# Outward shift of the neighbours, maximum shift of a host atom and defect formation energy for a set of point defects in crystals that contain zinc

Listed here are the outward shift of the neighbours, maximum shift of a host atom and defect formation energy of 10 point defects in crystals that contain zinc. All values were obtained from PET-OMat-S calculations run in UPET 0.3.1.

| crystal | crystal structure | defect | mean outward shift of neighbours (Å) | max. shift of a host atom (Å) | defect formation energy (eV) |
|---|---|---|---|---|---|
| MgZnO2 | P3m1 | Zn vacancy (site 1 of 3), cell of 35 atoms | 0.265 | 0.32 | 5.33 |
| ZnIn2O4 | spinel | In vacancy, cell of 27 atoms | 0.197 | 0.24 | 7.66 |
| Zn2TeS | P3m1 | Te-on-S antisite, cell of 36 atoms | 0.219 | 0.24 | 0.46 |
| ZnCd2S3 | Imm2 | Cd-on-Zn antisite, cell of 30 atoms | 0.165 | 0.18 | 0.35 |
| ZnO | zinc blende | O vacancy, cell of 31 atoms | −0.165 | 0.17 | 0.82 |
| Zn2GeO4 | I-42d | Zn vacancy, cell of 27 atoms | 0.093 | 0.16 | 6.15 |
| Zn3Te2Se | P3m1 | Te-on-Se antisite, cell of 24 atoms | 0.118 | 0.16 | 0.37 |
| Zn2BeTeSe2 | P3m1 | Zn vacancy (next to 4 Se), cell of 23 atoms | −0.077 | 0.13 | 2.99 |
| Zn5CdSe3S3 | P3m1 | S-on-Se antisite (next to 3 Cd and 1 Zn), cell of 36 atoms | −0.090 | 0.10 | −0.28 |
| Zn2SeS | P-4m2 | Zn vacancy, +3% biaxial strain in the (001) plane, cell of 31 atoms | 0.001 | 0.09 | 3.57 |

On the whole, outward shift of the neighbours increases along with maximum shift of a host atom: where the maximum shift of a host atom is larger, the outward shift of the neighbours is usually larger too. A counterexample is given by the O vacancy in ZnO and the Zn vacancy in Zn2SeS. Although the O vacancy in ZnO has the larger maximum shift of a host atom (0.17 Å against 0.09 Å), a smaller outward shift of the neighbours is obtained for it (−0.165 Å against 0.001 Å). When only the 4 crystals that contain selenium are considered, the mean maximum shift of a host atom is 0.12 Å. The rest average 0.22 Å.

The defects are neutral, and their energies refer to atoms exchanged with the pure elements.